### Table of minimum direct gap and formation energy for crystals of 5 elements

VASP was used with PBEsol to calculate the minimum direct gap and formation energy of 14 crystals of 5 elements. The table gives the results. The column of mean atomic mass is not output of the calculations. It is taken from the formula.

| crystal | minimum direct gap (eV) | formation energy (eV/atom) | mean atomic mass (u) |
|---|---|---|---|
| AlInCdTe2S2 (C2) | 1.098 | -0.5515 | 81.93 |
| BaGaBCl2O3 (P6_3/m) | 4.288 | -2.2383 | 42.09 |
| Cs2LiGaH4F2 (C2/m) | 2.371 | -1.1193 | 38.45 |
| BaCaMgTeO6 (F-43m) | 2.395 | -2.3726 | 42.53 |
| Mg2Cd2SiGeO8 (Imm2) | 1.713 | -2.0729 | 35.87 |
| Al2Ga3InAs4P2 (P1) | 0.997 | -0.3478 | 61.63 |
| BaSrZrHfO6 (P4_2/mmc) | 3.370 | -3.4270 | 59.07 |
| Na3Ta2NbB2O12 (Amm2) | 2.411 | -2.6010 | 36.87 |
| Ba4Y2ScAlSe10 (Cm) | 1.520 | -1.8352 | 88.27 |
| HfSiGePbO8 (Imm2) | 0.714 | -2.1518 | 51.20 |
| Cs3RbLi2In2I12 (R3m) | 0.993 | -1.2483 | 112.53 |
| NaLaHfSnO6 (I-4) | 4.020 | -2.7925 | 55.51 |
| SrHfTiPbO6 (I-4) | 2.685 | -2.9571 | 61.72 |
| LiHfTiBiO6 (F-43m) | 1.338 | -2.4923 | 53.83 |

BaGaBCl2O3 has the largest minimum direct gap in the table, at 4.288 eV. HfSiGePbO8 has the smallest, at 0.714 eV. Where the formation energy is higher, the minimum direct gap is mostly smaller. Cs2LiGaH4F2 and HfSiGePbO8 break the tendency. With -1.1193 eV/atom, the formation energy of Cs2LiGaH4F2 is higher than the -2.1518 eV/atom of HfSiGePbO8. Its minimum direct gap, 2.371 eV, is larger than the 0.714 eV of HfSiGePbO8.